# Computed band gap and effective electron mass: crystals that contain silicon

This table holds calculated band gap and effective electron mass of 9 crystals that contain silicon. Method: PBE, program: GPAW 26.7.0. The structures used here are r2SCAN relaxations.

```
crystal    structure  band gap (eV)  electron mass (mₑ)
YZnSiN3           Cc            2.2                 0.6
Si3Ge           P3m1            0.5                 0.3
TiSi2C3         P3m1            0.7                 1.0
LuYSi2O7          C2            4.9                 0.5
Hf2SiGeO8       Cmm2            2.9                 0.7
SiS2O6        P2_1/c            5.4                 0.9
Si2CO6          C222            6.1                 0.5
ZrSi2GeO8       C2/m            3.0                 0.9
HfSi2C3         P3m1            0.6                 0.8
```

Here the band gap says little about the effective electron mass. The effective electron mass is largest for TiSi2C3, at 1.0 mₑ, and smallest for Si3Ge, at 0.3 mₑ.